### Data set of outward shift of the neighbours and maximum gap near the Fermi level for point defects in crystals that contain silicon

For 12 point defects in crystals that contain silicon, the table reports the outward shift of the neighbours and maximum gap near the Fermi level. These are calculated values: tblite was used with GFN1-xTB throughout.

| crystal | crystal structure | defect | mean outward shift of neighbours (Å) | max. gap near the Fermi level (eV) |
|---|---|---|---|---|
| SiGe | P-6m2 | Si vacancy (next to 1 Ge and 3 Si), cell of 31 atoms | 0.5 | 0.341 |
| Si7SnC8 | Pm | Si vacancy (site 5 of 7), cell of 31 atoms | 0.4 | 2.007 |
| Si2GeN4 | Imma | N vacancy (next to 2 Ge and 2 Si), cell of 27 atoms | 0.0 | 0.646 |
| SiGe2 | Imm2 | Si-on-Ge antisite (next to 4 Ge), cell of 30 atoms | 0.0 | 0.329 |
| Si2Ge | P-3m1 | Si-on-Ge antisite, +1% biaxial strain in the (0001) plane, cell of 24 atoms | 0.0 | 0.240 |
| Si2GeC3 | P3m1 | C vacancy (next to 3 Ge and 1 Si), cell of 23 atoms | -0.1 | 0.404 |
| Si3Ge | Cmcm | Si-on-Ge antisite, +2.4% biaxial strain in the (010) plane, cell of 32 atoms | -0.1 | 0.229 |
| GeSiC2 | P3m1 | Si-on-Ge antisite (site 1 of 2), −1% biaxial strain in the (0001) plane, cell of 32 atoms | -0.1 | 2.226 |
| Si2GeSnC4 | Pm | C vacancy (next to 1 Ge, 1 Si and 2 Sn), cell of 31 atoms | -0.2 | 0.519 |
| Si4SnC5 | R3m | C vacancy (site 2 of 5), cell of 29 atoms | -0.2 | 0.649 |
| Si5SnC6 | P3m1 | C vacancy (site 4 of 6), cell of 47 atoms | -0.2 | 0.209 |
| HfSi2N4 | R3m | Si-on-Hf antisite (4-fold site), cell of 28 atoms | -0.2 | 1.401 |

The maximum gap near the Fermi level ranges from 0.209 eV for the C vacancy in Si5SnC6 to 2.226 eV for the Si-on-Ge antisite in GeSiC2. Knowing the maximum gap near the Fermi level of a crystal in this set does not tell you much about its outward shift of the neighbours.